## Table of formation energy and volume per atom: crystals of space group P-3m1

The formation energy and volume per atom of 10 crystals of space group P-3m1 were computed with Quantum ESPRESSO, using vdW-DF3-opt2, and are shown in the following table. One column, the mean atomic mass, comes from the formula rather than from the calculations.

```
crystal     formation energy (eV/atom)  volume per atom (Å³)  mean atomic mass (u)
BaCaLi2As2                       -1.09                 23.11                 56.86
BaCaLi2Sb2                       -1.01                 27.32                 72.47
BaCaLi2Bi2                       -0.89                 28.82                101.54
Ti3C2                            -0.83                 11.90                 33.52
Zr3C2                            -0.83                 15.46                 59.54
Ta3C2                            -0.60                 12.76                113.37
Nb3C2                            -0.58                 12.94                 60.55
Pb3Te2Se                         -0.45                 32.58                159.30
Sn3Te2Se                         -0.36                 30.43                115.05
Cd3Te2Se                         -0.33                 26.03                111.90
```

No crystal in the table exceeds the volume per atom of Pb3Te2Se, which is 32.58 Å³, and none falls below that of Ti3C2, which is 11.90 Å³. In most cases, the crystals with a higher mean atomic mass are also those with a larger volume per atom. Compare Ta3C2 with BaCaLi2As2. The mean atomic mass of Ta3C2 is higher (113.37 u against 56.86 u), while its volume per atom is smaller (12.76 Å³ against 23.11 Å³), contrary to the tendency. Although Ta3C2 and Sn3Te2Se agree closely in mean atomic mass (113.37 u, 115.05 u), they differ clearly in volume per atom (12.76 Å³, 30.43 Å³).